What follows are the calculated substitution energy and distance to the site's neighbours of 9 yttrium-doped crystals that contain oxygen. The method was PBEsol, and the program was the unnamed code.

| crystal | crystal structure | defect | substitution energy (eV) | mean distance to neighbours (Å) |
|---|---|---|---|---|
| BaTiO3 | Amm2 | Y-doped, cell of 40 atoms | −0.27 | 2.73 |
| La2Ti2O7 | Cmc2_1 | Y-doped, cell of 44 atoms | −0.21 | 2.67 |
| SrNb3O6 | R3m | Y-doped, cell of 70 atoms | −0.46 | 2.57 |
| ZrO2 | P4_2/nmc | Y-doped, cell of 24 atoms | 2.20 | 2.27 |
| Sc2O3 | C2/m | Y-doped, cell of 45 atoms | 0.09 | 2.24 |
| ZrHf3O8 | P-42m | Y-doped, cell of 48 atoms | 2.28 | 2.24 |
| BaZrO3 | I4/mcm | Y-doped, cell of 40 atoms | 3.00 | 2.20 |
| VO2 | P4_2/mnm | Y-doped, cell of 24 atoms | −1.71 | 2.18 |
| IrO2 | P4_2/mnm | Y-doped, cell of 24 atoms | −5.44 | 2.14 |

The substitution energy is highest for Y-doped BaZrO3 (3.00 eV) and lowest for Y-doped IrO2 (−5.44 eV). In this table, the distance to the site's neighbours and the substitution energy show no clear relation. Y-doped BaZrO3 and Y-doped VO2 have nearly the same distance to the site's neighbours, 2.20 Å and 2.18 Å. Their substitution energy differs clearly, 3.00 eV against −1.71 eV. All defects here are neutral. Their energies assume that atoms are exchanged with the pure elements.